**A comparison of mean nearest-neighbour distance and band gap among crystals that contain oxygen**

This screening covered 6 crystals that contain oxygen. Their mean nearest-neighbour distance and band gap were computed with AM05 in VASP and are collected in the table. Keep in mind that the mean atomic mass is taken from the formula and is not an output of the calculations.

| crystal | structure | mean nearest-neighbour distance (Å) | mean atomic mass (u) | band gap (eV) |
|---|---|---|---|---|
| ZnCdO2 | P4/mmm | 2.26 | 52.4 | 0.00 |
| CaZr2PbO6 | I-42m | 2.18 | 52.6 | 3.32 |
| Ba2TiSnO6 | Fm-3m | 2.16 | 53.7 | 2.96 |
| Sr2HfSnO6 | I4/m | 2.17 | 56.8 | 4.14 |
| PbTiO3 | cubic perovskite | 2.12 | 60.6 | 1.55 |
| ZrTiPb2O6 | R3m | 2.05 | 64.9 | 2.58 |

At the two ends of the band gap range stand Sr2HfSnO6, at the top with 4.14 eV, and ZnCdO2, at the bottom with 0.00 eV. No clear relation between mean atomic mass and band gap shows up in this table.

As is usual for AM05, the calculated band gaps tend to be smaller than measured ones.